Computed mean nearest-neighbour distance and band gap of sheets that contain scandium

Using VASP 6.6.1 with LDA, I obtained mean nearest-neighbour distance and band gap for 7 sheets that contain scandium. These are listed in the table.

| crystal | form | mean nearest-neighbour distance (Å) | band gap (eV) |
|---|---|---|---|
| ScSbTe2Se | single layer | 2.8505 | 0.79 |
| Sc2SnTe4 | single layer | 2.9034 | 0.36 |
| ScSnSbTe4 | single layer | 2.9514 | 0.53 |
| ScCuAsCl | 3 layers | 2.4185 | 0.00 |
| Sc2GeS4 | single layer | 2.4682 | 0.00 |
| Sc2GeTe4 | single layer | 2.8465 | 0.65 |
| Sc2GeTe2Se2 | single layer | 2.6952 | 0.00 |

Of all the crystals, ScSnSbTe4 has the largest mean nearest-neighbour distance, at 2.9514 Å, and ScCuAsCl has the smallest, at 2.4185 Å. Crystals with a larger mean nearest-neighbour distance mostly have a larger band gap as well. An exception is Sc2SnTe4: its mean nearest-neighbour distance (2.9034 Å) is larger than that of Sc2GeTe4 (2.8465 Å), yet its band gap (0.36 eV) is smaller than that of Sc2GeTe4 (0.65 eV).